**Films with (11-20) faces and their computed band gap, electron affinity and ionisation energy**

The table below lists band gap, electron affinity and ionisation energy for 10 films with (11-20) faces, all calculated with PBE+D3 in CP2K. The structures used here had already been relaxed with PBE.

```
crystal           crystal structure                   film  band gap (eV)  electron affinity (eV)  ionisation energy (eV)
AlInO3(11-20)                   R3c                 10.4 Å          1.725                     5.0                    6.75
InN(11-20)                 wurtzite                  3.6 Å          1.097                     4.4                    5.51
CdS(11-20)                 wurtzite                 10.5 Å          1.718                     4.3                    6.06
MgZn3O4(11-20)                 P3m1                  6.6 Å          1.773                     4.2                    6.00
Zn3CdS4(11-20)                    –  8 Å, S at the surface          2.280                     3.9                    6.20
ZnCdTeSe(11-20)                 R3m                  6.6 Å          1.565                     3.8                    5.34
CsGeBr3(11-20)                  R3m                 12.0 Å          2.250                     3.5                    5.71
Li3P(11-20)                P6_3/mmc                 10.6 Å          0.986                     3.3                    4.29
LiMgH3(11-20)                   R3c                  9.9 Å          3.129                     2.5                    5.59
Na3Li3Sb2(11-20)               P3m1                  5.1 Å          0.474                     2.0                    2.46
```

As a rule, crystals with a higher ionisation energy here also have a larger band gap, though not every pair follows it. The tendency does not hold for AlInO3(11-20) and LiMgH3(11-20). The ionisation energy is 6.75 eV for AlInO3(11-20) and 5.59 eV for LiMgH3(11-20), while the band gap is 1.725 eV and 3.129 eV respectively, so the band gap of AlInO3(11-20) is smaller.